# Table of minimum direct gap and effective hole mass for crystals that contain mercury

This table holds the minimum direct gap and effective hole mass of 15 crystals that contain mercury. The numbers come from PBEsol calculations run in VASP 6.6.1.

| crystal | minimum direct gap (eV) | hole mass (mₑ) |
|---|---|---|
| Mg4HgTe5 (R3m) | 0.8 | 0.2 |
| Cd3HgS4 (Cm) | 0.6 | 0.2 |
| MgCd2HgS4 (P3m1) | 0.7 | 0.3 |
| ZnHgSnS4 (I-4) | 1.2 | 0.3 |
| MgZn3Hg2S6 (Cm) | 0.9 | 0.4 |
| ZnHgPbS3 (P3m1) | 0.7 | 0.4 |
| HgPbTe2 (P3m1) | 0.5 | 0.4 |
| HgPb3Se4 (R3m) | 0.6 | 0.5 |
| Al2Hg3S6 (R3) | 1.1 | 0.6 |
| Zn3HgPbS5 (R3m) | 1.0 | 0.6 |
| Cs2HgI4 (P2_1) | 1.9 | 0.6 |
| CsHgAs3O6 (R3) | 1.8 | 0.9 |
| Cs4HgP2 (R-3m) | 1.1 | 1.1 |
| AlHgNO (Pmma) | 1.9 | 1.2 |
| Mg2ZnHg3O6 (C2/m) | 1.7 | 1.7 |

The mean minimum direct gap is 1.8 eV for the 3 crystals that contain oxygen. It is 0.9 eV for the remaining crystals. Compare the effective hole mass and minimum direct gap columns. Mostly, where the effective hole mass is larger, the minimum direct gap is larger too. Take HgPbTe2 and Mg4HgTe5. The effective hole mass of HgPbTe2 is larger (0.4 mₑ vs. 0.2 mₑ), but its minimum direct gap is smaller (0.5 eV vs. 0.8 eV). This goes against the trend. Keep in mind that some of these crystals exist only on paper. Calculations like these cannot tell whether all of them can be made.